The following table covers 6 crystals of three elements and gives their elastic constant C44, Poisson's ratio, elastic constant C11 and density as calculated with PBE in CP2K.

\begin{tabular}{lrrrrr}
\hline
crystal & structure & C44 (GPa) & Poisson's ratio & C11 (GPa) & density (g/cm³) \\
\hline
BaSnO3 & cubic perovskite & 91 & 0.204 & 225.9 & 6.80 \\
ZrZn2In & P4/mmm & 62 & 0.242 & 157.6 & 7.50 \\
BaNbO3 & cubic perovskite & 82 & 0.268 & 310.6 & 6.48 \\
K2PtC2 & P-3m1 & 6 & 0.296 & 37.9 & 4.02 \\
ZrTaGe2 & R-3m & 103 & 0.304 & 207.8 & 8.97 \\
GaAuTe2 & R3m & 12 & 0.377 & 65.1 & 6.72 \\
\hline
\end{tabular}

ZrTaGe2 tops the table in density with 8.97 g/cm³. K2PtC2 sits at the bottom with 4.02 g/cm³. The density and the elastic constant C44 mostly increase together across the table. The trend fails for ZrZn2In against BaSnO3: ZrZn2In leads in density (7.50 g/cm³ against 6.80 g/cm³), but its elastic constant C44 is lower (62 GPa against 91 GPa). The density hardly separates BaSnO3 (6.80 g/cm³) from GaAuTe2 (6.72 g/cm³), while the elastic constant C44 does: 91 GPa against 12 GPa.